The following 14 crystals that contain silicon are shown with volume per atom and density. The calculations used PW91 and were run in SIESTA 5.4.2. Unlike the other values, the mean atomic mass follows directly from the formula. Such calculations leave open whether the crystals can be made. Some of them have not gone beyond paper.

| crystal | structure | volume per atom (Å³) | mean atomic mass (u) | density (g/cm³) |
|---|---|---|---|---|
| Ti3Ir3Si2Ge | P-6 | 15.050 | 94.34 | 10.409 |
| PdPtSiGe | P2_1 | 16.232 | 100.55 | 10.287 |
| CoAuSi2 | Pmn2_1 | 14.543 | 78.02 | 8.908 |
| TiTaSi2 | Pmmm | 15.424 | 71.25 | 7.670 |
| HfSiO4 | I4_1/amd | 11.027 | 45.10 | 6.791 |
| ZrSiO4 | I4_1/amd | 11.204 | 30.55 | 4.528 |
| ZnSiN2 | P-6m2 | 11.915 | 30.37 | 4.232 |
| ScInSi2O7 | C2 | 12.109 | 29.81 | 4.088 |
| CrSi2 | fluorite | 15.692 | 36.06 | 3.816 |
| TiSi3O8 | C222 | 9.600 | 21.68 | 3.749 |
| TiSiO4 | I-4m2 | 10.359 | 23.32 | 3.739 |
| SiGe | zinc blende | 22.484 | 50.36 | 3.719 |
| Si2GeCO8 | C2 | 11.759 | 22.40 | 3.163 |
| SiO2 | P3_121 | 12.788 | 20.03 | 2.601 |

In general, the higher the mean atomic mass, the larger the volume per atom. This does not hold for HfSiO4 and SiO2. HfSiO4 has the higher mean atomic mass of the two, 45.10 u against 20.03 u. Its volume per atom of 11.027 Å³ is smaller than the 12.788 Å³ of SiO2. Averaged over the 7 crystals that contain oxygen, the volume per atom is 11.264 Å³. For the others it is 15.906 Å³. At 22.484 Å³, the volume per atom of SiGe is the largest here. The volume per atom of TiSi3O8, 9.600 Å³, is the smallest.